**Table of maximum atomic spin moment and density of states near the Fermi level for point defects in crystals that contain niobium**

r2SCAN calculations in VASP give the maximum atomic spin moment and density of states near the Fermi level shown below for 12 point defects in crystals that contain niobium.

```
crystal    crystal structure                                                              defect  max. spin moment of an atom (μB)  DOS within 0.4 eV of the Fermi level (states/eV per atom)
Sr2TiNbO6             P4/mmm                                          Mn-doped, cell of 40 atoms                              4.39                                                        0.2
TaNbC2                  R-3m                                          Mn-doped, cell of 28 atoms                              3.52                                                        0.3
NbC                rock salt                                          Mn-doped, cell of 32 atoms                              3.34                                                        0.4
Li2NbOsO6                R-3                                          Ta-doped, cell of 40 atoms                              2.06                                                        0.1
NbVO4                 I4_1md                                                               25% W                              1.97                                                        0.2
NbV3O8                  Cmmm                           O vacancy (site 3 of 3), cell of 23 atoms                              1.76                                                        0.3
Hf3NbCo8                 R3m  Co-on-Hf antisite (next to 12 Co, 3 Hf and 1 Nb), cell of 36 atoms                              1.72                                                        0.9
Nb2Co9W                  R3m                          Nb vacancy (site 2 of 2), cell of 35 atoms                              1.44                                                        0.7
NbAlCo2              Heusler                                          Ge-doped, cell of 32 atoms                              1.24                                                        0.2
TaNbV2O8                Cmm2                           V vacancy (site 2 of 2), cell of 23 atoms                              1.17                                                        0.1
TiNbRu2O8               Cmmm                                    H interstitial, cell of 25 atoms                              1.05                                                        0.3
NbCo6Mo                P-6m2                                          Au-doped, cell of 24 atoms                              1.05                                                        0.7
```

Sorting by the maximum atomic spin moment gives no clear trend in the density of states near the Fermi level. The 4 crystals that contain cobalt have a mean maximum atomic spin moment of 1.36 μB, the others one of 2.41 μB.